Crystals of space group P-4m2: calculated longitudinal speed of sound, lattice thermal conductivity at 300 K and maximum zone-centre phonon frequency without LO shift

Using VASP 6.6.1 with PBEsol, the longitudinal speed of sound, lattice thermal conductivity at 300 K and maximum zone-centre phonon frequency without LO shift were calculated for 11 crystals of space group P-4m2, and the table below presents them side by side.

| crystal | longitudinal speed of sound (km/s) | lattice thermal conductivity at 300 K (W/(m K)) | max. phonon at Γ, no LO shift (cm⁻¹) |
|---|---|---|---|
| HgZnTe2 | 3.13 | 3 | 174.08 |
| GaAl3N4 | 9.38 | 115 | 811.14 |
| Zn2TeSe | 3.99 | 13 | 194.93 |
| TiSnC2 | 6.33 | 64 | 652.45 |
| SiC3 | 13.84 | 228 | 1050.76 |
| YInN2 | 5.38 | 40 | 558.41 |
| GaInSb2 | 3.75 | 12 | 201.73 |
| MgCdSe2 | 3.94 | 6 | 280.44 |
| Cd2TeS | 3.58 | 5 | 236.47 |
| MgZnO2 | 6.66 | 40 | 536.77 |
| Si3Ge | 7.27 | 69 | 486.59 |

On the whole, the lattice thermal conductivity at 300 K and the longitudinal speed of sound rise together: where the lattice thermal conductivity at 300 K is higher, the longitudinal speed of sound is mostly higher too, with some exceptions. TiSnC2 and MgZnO2 run against this tendency. TiSnC2 has the higher lattice thermal conductivity at 300 K (64 W/(m K) against 40 W/(m K)), while its longitudinal speed of sound of 6.33 km/s is lower than the 6.66 km/s of MgZnO2. The 3 crystals that contain tellurium have a mean longitudinal speed of sound of 3.57 km/s, compared with 7.07 km/s for the remaining ones.